**Maximum atomic spin moment and maximum gap near the Fermi level of point defects in crystals that contain aluminium**

This table gathers calculated maximum atomic spin moment and maximum gap near the Fermi level for 9 point defects in crystals that contain aluminium. The calculations were done in VASP with PBE0. All structures used here had first been relaxed with PBE.

| crystal | crystal structure | defect | max. spin moment of an atom (μB) | max. gap near the Fermi level (eV) |
|---|---|---|---|---|
| Al4GaInN6 | P3m1 | Hg-doped, cell of 36 atoms | 0.29 | 1.961 |
| AlGaSbAs | R3m | As-on-Ga antisite, +0.8% biaxial strain in the (0001) plane, cell of 28 atoms | 0.00 | 1.080 |
| Al2SbP | P-4m2 | Al-on-Sb antisite, cell of 32 atoms | 0.15 | 1.220 |
| ScAlMgO4 | R3m | Ti-doped, +0.5% biaxial strain in the (0001) plane, cell of 28 atoms | 0.87 | 4.333 |
| Al3SbAs2 | P3m1 | Sb vacancy (site 2 of 2), cell of 35 atoms | 0.06 | 0.805 |
| Al2AsP | P-4m2 | 12.5% Ge | 0.25 | 1.420 |
| AlP | zinc blende | Zn-doped, cell of 54 atoms | 0.06 | 2.003 |
| AlBN2 | R3m | N vacancy (next to 1 B), cell of 27 atoms | 0.27 | 2.854 |
| Al5As3P2 | R3m | Al vacancy (site 3 of 5), cell of 69 atoms | 0.29 | 1.496 |

The maximum gap near the Fermi level spans from 0.805 eV for the Sb vacancy in Al3SbAs2 to 4.333 eV for Ti-doped ScAlMgO4. As a rule of thumb for this table, the maximum atomic spin moment is larger in crystals whose maximum gap near the Fermi level is larger. Zn-doped AlP and Al2AsP with 12.5% Ge go against this. Although Zn-doped AlP has the larger maximum gap near the Fermi level of the two, 2.003 eV against 1.420 eV, its maximum atomic spin moment is smaller, 0.06 μB against 0.25 μB. Taking only the 3 crystals that contain antimony, we get a mean maximum gap near the Fermi level of 1.035 eV. The other crystals give 2.345 eV.